## Crystals of three elements: computed density, formation energy and bulk modulus

Collected here are the density, formation energy and bulk modulus of 6 crystals of three elements, as obtained from SOGGA calculations in VASP. Unlike the other columns, the mean atomic mass is not calculated but follows directly from the formula.

| crystal | structure | mean atomic mass (u) | density (g/cm³) | formation energy (eV/atom) | bulk modulus (GPa) |
|---|---|---|---|---|---|
| Lu4Se3S | Pm-3m | 121.11 | 9.771 | -1.67 | 100 |
| BaTiSe3 | P4mm | 84.42 | 5.699 | -1.43 | 60 |
| Al3InSe4 | Pm-3m | 63.96 | 5.119 | -0.37 | 72 |
| Mg3BeSe4 | P-43m | 49.73 | 3.525 | -0.99 | 55 |
| MgBe3Se4 | P-43m | 45.90 | 4.022 | -0.77 | 71 |
| TeSeO6 | R-3 | 37.82 | 5.957 | -0.63 | 115 |

A tendency can be seen for the density to be higher in crystals whose bulk modulus is higher. For Al3InSe4 and BaTiSe3 the tendency does not hold. With 72 GPa, the bulk modulus of Al3InSe4 is higher than the 60 GPa of BaTiSe3, yet its density, 5.119 g/cm³, is lower than 5.699 g/cm³. At one end of the range lies TeSeO6, with a bulk modulus of 115 GPa. At the other lies Mg3BeSe4, with 55 GPa.